**Crystals that contain aluminium: volume per atom and elastic constant C13**

The values of volume per atom and elastic constant C13 in the table come from PET-MAD-S 1.6 calculations in UPET 0.3.1 on 15 crystals that contain aluminium.

```
crystal             volume per atom (Å³)  C13 (GPa)
YSc2AlN4 (R3m)                     11.32      78.87
AlCu2Ru (P-3m1)                    12.89      81.73
TaAlN (P4/nmm)                     13.02      72.91
Al5RuW2 (P4/mmm)                   14.79     102.49
KAlF4 (I-4m2)                      15.27      15.16
Ti3Al11W2 (P4mm)                   15.33      68.67
Al7Pb (R-3m)                       18.42      50.73
Al2CdCu (P-3m1)                    18.62      40.40
LuAlGa2S6 (R3)                     19.28      55.69
LiAl2AgS4 (I-4)                    20.61      46.90
AlAuTe2 (R-3m)                     24.45      52.83
AlGa7Sb4As4 (P3m1)                 25.92      24.87
Al8Bi4AsP3 (R3m)                   26.30      32.35
AlGaIn4As6 (P3m1)                  26.55      30.28
AlIn4Sb3P2 (R3m)                   29.99      30.78
```

A larger volume per atom tends to go with a lower elastic constant C13 in this set. An exception is AlAuTe2, whose volume per atom of 24.45 Å³ is larger than that of KAlF4 (15.27 Å³), while its elastic constant C13, 52.83 GPa, is higher than that of KAlF4, 15.16 GPa.

The mean volume per atom reaches 26.26 Å³ among the 3 crystals that contain arsenic and 17.83 Å³ among the rest. The volume per atom ranges from 11.32 Å³ for YSc2AlN4 to 29.99 Å³ for AlIn4Sb3P2.